## Computed elastic constant C12 and density, crystals that contain lutetium

Below are elastic constant C12 and density for 16 crystals that contain lutetium. All values come from PET-OMAD-S calculations run in UPET.

```json
[
  {"crystal": "LuMg6Sc (P-6m2)", "C12 (GPa)": 35, "density (g/cm³)": 3.3},
  {"crystal": "LuMg3 (Cu3Au type)", "C12 (GPa)": 31, "density (g/cm³)": 4.3},
  {"crystal": "LuYAl6 (P4/mmm)", "C12 (GPa)": 35, "density (g/cm³)": 4.8},
  {"crystal": "CsLuS2 (R-3m)", "C12 (GPa)": 24, "density (g/cm³)": 5.7},
  {"crystal": "LuTlS2 (R-3m)", "C12 (GPa)": 36, "density (g/cm³)": 7.7},
  {"crystal": "LuYCo6B4 (P6/mmm)", "C12 (GPa)": 107, "density (g/cm³)": 8.8},
  {"crystal": "LuZnSn (half-Heusler)", "C12 (GPa)": 47, "density (g/cm³)": 8.9},
  {"crystal": "LuB2 (P6/mmm)", "C12 (GPa)": 52, "density (g/cm³)": 10.0},
  {"crystal": "LuBi (rock salt)", "C12 (GPa)": 39, "density (g/cm³)": 10.7},
  {"crystal": "LuNi2Sn (Heusler)", "C12 (GPa)": 103, "density (g/cm³)": 10.8},
  {"crystal": "Lu3InN (Pm-3m)", "C12 (GPa)": 51, "density (g/cm³)": 10.9},
  {"crystal": "LuNi2 (cubic Laves)", "C12 (GPa)": 104, "density (g/cm³)": 11.4},
  {"crystal": "LuPd2Sn (Heusler)", "C12 (GPa)": 109, "density (g/cm³)": 11.6},
  {"crystal": "LuYTl6 (P4/mmm)", "C12 (GPa)": 46, "density (g/cm³)": 12.2},
  {"crystal": "Lu4Ag2AuRu (R-3m)", "C12 (GPa)": 76, "density (g/cm³)": 12.3},
  {"crystal": "LuPd2Pb (Heusler)", "C12 (GPa)": 99, "density (g/cm³)": 13.0}
]
```

LuPd2Sn has the highest elastic constant C12 in the table (109 GPa), and CsLuS2 has the lowest elastic constant C12 (24 GPa). A higher elastic constant C12 tends to come with a higher density. LuYCo6B4 and LuYTl6 go against this. LuYCo6B4 has the higher elastic constant C12 (107 GPa against 46 GPa), yet its density, 8.8 g/cm³, is lower than that of LuYTl6, 12.2 g/cm³. Crystals that contain tin, 3 in number, average 86 GPa in elastic constant C12, compared with 57 GPa for the rest.